**Distance to the site's neighbours and change in volume per atom across point defects in crystals that contain caesium**

For 13 point defects in crystals that contain caesium, distance to the site's neighbours and change in volume per atom were calculated with r2SCAN using VASP. The results are tabulated below.

```
crystal     crystal structure                      defect  mean distance to neighbours (Å)  change in volume (%)
CsYCdSe3                 Cmcm                    16.7% Al                            2.396                  -0.3
CsCu4S3                P4/mmm                    16.7% Cl                            2.757                   4.9
CsCdBr3      cubic perovskite                    14.3% Au                            2.763                   0.4
CsAl3                   I-4m2  Sn-doped, cell of 24 atoms                            2.765                   0.9
CsO2                   I4/mmm  Ba-doped, cell of 24 atoms                            2.802                  -4.6
CsF                 rock salt   K-doped, cell of 32 atoms                            2.812                  -1.8
Cs2TeI6                 Fm-3m  Se-doped, cell of 36 atoms                            2.832                  -1.4
CsRbSb2O6               Fm-3m  Ba-doped, cell of 40 atoms                            2.840                   1.3
Cs2AgBiCl6              Fm-3m   K-doped, cell of 40 atoms                            2.911                   2.6
Cs2ZrI6                 Fm-3m  Sb-doped, cell of 36 atoms                            2.937                   0.3
CsHg2             cubic Laves                      25% Sn                            3.208                  -2.8
Cs3RbBr4                Im-3m   I-doped, cell of 32 atoms                            3.804                   1.5
CsAu                CsCl type  Hg-doped, cell of 32 atoms                            3.856                   1.1
```

The change in volume per atom varies without clear regard to the distance to the site's neighbours.